This entry recorded the maximum zone-centre phonon frequency without LO shift, minimum optical phonon frequency and density of 10 crystals that contain zirconium. All values were calculated at the PBEsol level with VASP 6.6.1.

```
crystal              max. phonon at Γ, no LO shift (cm⁻¹)  min. optical phonon at Γ (cm⁻¹)  density (g/cm³)
Zr4PdPt3Ge4 (P-43m)                                 241.2                            100.8             9.74
ZrHf3O8 (P2/m)                                      792.3                             79.5             8.40
ZrGa3 (I4/mmm)                                      250.6                             52.7             7.46
ZrV2Co2 (I4/mmm)                                    315.6                            130.2             7.24
ZrCdO3 (R3c)                                        742.5                             86.2             6.48
ZrTiPb2Se6 (Cm)                                     346.0                            -39.1             6.21
ZrHfTi2O8 (Cmmm)                                    792.4                           -169.3             5.97
BaSrZrTiO6 (F-43m)                                  805.4                            -77.8             5.75
ZrSi4GeN8 (F-43m)                                  1020.3                            216.7             4.88
Mg2ZrSnO6 (I4/m)                                    881.2                           -276.0             4.86
```

Zr4PdPt3Ge4 showed the highest density in the table (9.74 g/cm³), while the lowest density, 4.86 g/cm³, was found for Mg2ZrSnO6. Crystals with a higher density tended to have a lower maximum zone-centre phonon frequency without LO shift. Not every crystal followed this tendency. ZrHf3O8, with a density of 8.40 g/cm³, had a higher density than ZrV2Co2 (7.24 g/cm³), yet its maximum zone-centre phonon frequency without LO shift of 792.3 cm⁻¹ was higher than the 315.6 cm⁻¹ of ZrV2Co2. Negative numbers in the phonon table denoted imaginary frequencies. Their presence meant that the structure was not stable in this form.